# Crystals that contain antimony with their calculated mean nearest-neighbour distance and density

Below are 17 crystals that contain antimony with their mean nearest-neighbour distance and density. The values come from PBEsol calculations run in VASP. The mean atomic mass is taken from the formula of each crystal. It is not a result of the calculations.

```
crystal                mean atomic mass (u)  mean nearest-neighbour distance (Å)  density (g/cm³)
Au3Bi2Sb (P3m1)                         188                                 2.71           11.653
InAu2Sn2Sb (P-4m2)                      145                                 2.88            9.724
In3Au2Sb (R3m)                          143                                 2.83            9.948
CdSnBiSb (I2_12_12_1)                   140                                 2.83            6.522
Cu5Au3Sb8 (P-3m1)                       118                                 2.66            9.566
La2MnSb4 (P-4m2)                        117                                 2.93            7.040
SrInCdSb2 (P3m1)                        112                                 3.00            6.027
Ga3In2Sb5 (I-4m2)                       105                                 2.71            5.622
Ga3InSb4 (Pm-3m)                        101                                 2.90            6.922
In6SbAs5 (P31m)                          99                                 2.65            5.609
SrCu2Sb2 (P-3m1)                         92                                 2.71            6.361
AgSbS2 (I4_1/amd)                        73                                 2.71            6.021
BiSbO4 (P-4m2)                           66                                 2.18            8.615
Al3Ga3Sb2As3P (Cm)                       66                                 2.45            4.517
Al4SbAs3 (Cm)                            57                                 2.48            3.863
Al2GaSbAs2N2 (P3m1)                      53                                 2.11            4.732
Sr2GaSbO6 (Fm-3m)                        46                                 2.13            6.274
```

- Among these crystals, SrInCdSb2 has the largest mean nearest-neighbour distance (3.00 Å) and Al2GaSbAs2N2 the smallest mean nearest-neighbour distance (2.11 Å).
- In most pairs of crystals, the one with the larger mean nearest-neighbour distance also has the higher mean atomic mass.
- Not every crystal fits. SrInCdSb2 has the larger mean nearest-neighbour distance (3.00 Å, against 2.71 Å for Au3Bi2Sb) but the lower mean atomic mass (112 u, against 188 u).